## Results for crystals of four elements: band gap, maximum lasting d-shell moment and maximum instantaneous d-shell moment

The values in this table were calculated, not taken from elsewhere: band gap, maximum lasting d-shell moment and maximum instantaneous d-shell moment for 6 crystals of four elements, from PBEsol+DMFT runs in w2dynamics. I used structures that had been relaxed beforehand with HSE06. DMFT describes the paramagnet at 600 K. The mean atomic mass did not need a calculation and simply followed from the chemical formula.

```
crystal            mean atomic mass (u)  band gap (eV)  max. lasting moment of a d shell (μB)  max. instantaneous moment of a d shell (μB)
TiGeN2O (Cc)                      32.90           3.74                                   0.00                                        1.276
Mn5HgSe2S4 (P3m1)                 63.46           1.15                                   4.82                                        4.840
BaNbNO2 (P4mm)                    55.25           2.29                                   0.04                                        1.461
Ag4WMoO8 (F-43m)                  59.95           2.23                                   0.00                                        1.567
CaNbNO2 (P4mm)                    35.80           2.50                                   0.05                                        1.452
SrNbNO2 (P4mm)                    45.31           2.39                                   0.00                                        1.454
```

There were no exceptions here: the order by mean atomic mass was the order by band gap turned around.